# Volume per atom and density of crystals that contain hydrogen

Here are 17 crystals that contain hydrogen. The columns show volume per atom and density. These are calculated values. The method is PBE, and the program is VASP 6.6.1. The mean atomic mass comes straight from the chemical formula. It is not part of the calculations.

```
crystal                    volume per atom (Å³)  mean atomic mass (u)  density (g/cm³)
Tl8H (P-6m2)                               29.1                181.78             10.4
Dy2H (P4/mmm)                              21.5                108.67              8.4
Ta4H3 (Pm-3m)                              11.4                103.83             15.2
Hf4H3 (Pm-3m)                              19.1                102.43              8.9
Rh8H (F-43m)                               12.9                 91.59             11.8
HgPbH3 (cubic perovskite)                  15.8                 82.16              8.6
LaH (P3_1)                                 20.7                 69.96              5.6
NbH (Pnma)                                 10.4                 46.96              7.5
TaH4 (F-43m)                                5.9                 37.00             10.5
Rb2H3 (P-3m1)                              25.2                 34.79              2.3
RuH2Cl (P6/mmm)                            10.5                 34.63              5.5
Sc3H (Cmmm)                                18.3                 33.97              3.1
Ti3H2 (I4/mmm)                             11.5                 29.12              4.2
MoH3 (P-6m2)                                6.9                 24.74              5.9
Ti2H3 (P-3m1)                               8.0                 19.75              4.1
Li3H2 (P321)                               10.3                  4.57              0.7
BeH3 (Pm-3n)                                4.4                  3.01              1.1
```

Tl8H has the largest volume per atom in the table, at 29.1 Å³. BeH3 has the smallest, at 4.4 Å³. The volume per atom tends to follow the mean atomic mass. Crystals whose mean atomic mass is higher mostly have a volume per atom that is larger. An exception is Ta4H3 compared with Rb2H3. Its mean atomic mass is higher: 103.83 u versus 34.79 u. Its volume per atom is smaller: 11.4 Å³ versus 25.2 Å³. NbH and Sc3H likewise go against the tendency. The mean atomic mass of NbH is 46.96 u, and that of Sc3H is 33.97 u. The higher mean atomic mass belongs to NbH. Even so, NbH has the smaller volume per atom. Its value is 10.4 Å³, compared with 18.3 Å³ for Sc3H. With PBE, calculated volumes are usually slightly above measured ones. The densities are therefore slightly too low.